**Crystals of space group Cc, with calculated band gaps**

The band gaps listed here for 12 crystals of space group Cc are calculated values. We obtained them with PBE0 in VASP. Before these calculations, all structures had been relaxed with PBE. No calculation went into the mean atomic mass. It is derived from the formula of each crystal.

```
crystal,mean atomic mass (u),band gap (eV)
BiSbTe3,142.7,1.195
AlGa2Sb3,88.6,1.629
In4AsP3,78.4,1.685
GaSbTe3,114.9,1.755
AlGaInN3,42.3,3.425
YMg2VO6,28.4,4.316
NbSbO5,42.1,4.374
BaLiB3S6,33.6,4.610
SrLiB3S6,29.0,4.700
YMg2NbO6,32.6,5.681
SiGeN2O,28.9,5.890
YMg2PO6,26.4,6.054
```

Of the crystals listed, YMg2PO6 has the largest band gap (6.054 eV) and BiSbTe3 the smallest (1.195 eV). Across the table, a larger band gap tends to go with a lower mean atomic mass. YMg2NbO6 and YMg2VO6 go against this tendency. YMg2NbO6 has the larger band gap of the two (5.681 eV against 4.316 eV), yet its mean atomic mass (32.6 u) is higher than that of YMg2VO6 (28.4 u). The 5 crystals that contain oxygen have a mean band gap of 5.263 eV. The others have a mean of 2.714 eV.